**Drude plasma energy and mean nearest-neighbour distance for elemental crystals**

This table gives the Drude plasma energy and mean nearest-neighbour distance of 9 elemental crystals. Every value was computed with PW91 using SIESTA.

| crystal | structure | Drude plasma energy (eV) | mean nearest-neighbour distance (Å) |
|---|---|---|---|
| Bi | R-3m | 2.172 | 3.114 |
| Ir | fcc | 10.509 | 2.741 |
| Tc | hcp | 8.013 | 2.722 |
| Na | hcp | 6.173 | 3.707 |
| Cd | hcp | 8.186 | 3.056 |
| Na | fcc | 6.127 | 3.727 |
| Al | fcc | 12.515 | 2.862 |
| Au | fcc | 8.897 | 2.954 |
| Zn | hcp | 9.010 | 2.644 |

In general, a higher Drude plasma energy goes with a smaller mean nearest-neighbour distance in this table. Consider Al and Tc. Although the Drude plasma energy of Al is higher (12.515 eV against 8.013 eV), its mean nearest-neighbour distance is larger: 2.862 Å against 2.722 Å. At 3.727 Å, the mean nearest-neighbour distance of Na (fcc) is the largest listed. Zn sits at the other end with 2.644 Å.